**Calculated maximum atomic spin moment and degree of spin polarisation near the Fermi level for crystals that contain terbium**

For 7 crystals that contain terbium we calculated the maximum atomic spin moment and degree of spin polarisation near the Fermi level with PBE, using FLEUR, and the results are collected in the table below. The geometries used here come from earlier relaxations with PBEsol.

```
crystal  structure  max. spin moment of an atom (μB)  degree of spin polarisation (%)
TbYGa4      P6/mmm                             5.903                               74
TbYAl4      P6/mmm                             5.966                               76
TbZn2Ge    Heusler                             5.753                               80
TbZn2Ga    Heusler                             5.810                               84
TbZn2Al    Heusler                             5.833                               86
TbZn2In    Heusler                             5.803                               87
TbSe     rock salt                             5.642                               94
```

On the whole, crystals with a higher degree of spin polarisation near the Fermi level tend to have a smaller maximum atomic spin moment, although the trend is not without exceptions. A counterexample is TbZn2Al, whose degree of spin polarisation near the Fermi level (86 %) is higher than that of TbZn2Ge (80 %) but whose maximum atomic spin moment (5.833 μB) is larger than the value for TbZn2Ge (5.753 μB).